The table below lists the minimum optical phonon frequency and band gap of 13 crystals that contain tellurium, all calculated with PBEsol in GPAW.

```
crystal,structure,min. optical phonon at Γ (cm⁻¹),band gap (eV)
Mg3Te2Se,Imm2,48.89,2.057
Cs2TeI6,Fm-3m,12.17,1.133
LiBiTe2,R-3m,64.51,1.009
AlCd2AgTe4,I-42m,33.59,0.873
BeCd2HgTe4,Pmm2,25.08,0.623
VCu3Te4,P-43m,60.90,0.535
RuTeSe,Pmn2_1,109.89,0.487
Cd5Te4Se,R3m,21.18,0.366
MnCdTe2,P3m1,30.22,0.160
CoTe,NiAs type,105.47,0.000
ZrMoTe8,P422,64.93,0.000
Cd2HgTe2Se,P3m1,22.66,0.000
NaAgHgTe2,P-4m2,32.85,0.000
```

Of all the crystals listed, RuTeSe has the highest minimum optical phonon frequency (109.89 cm⁻¹) and Cs2TeI6 the lowest (12.17 cm⁻¹). No consistent trend links the minimum optical phonon frequency to the band gap in these data. LiBiTe2 and ZrMoTe8 have nearly the same minimum optical phonon frequency (64.51 cm⁻¹ and 64.93 cm⁻¹), yet their band gap differs clearly, 1.009 eV against 0.000 eV.

Calculations of this kind leave open whether every crystal here can be made, and some of them exist only on paper.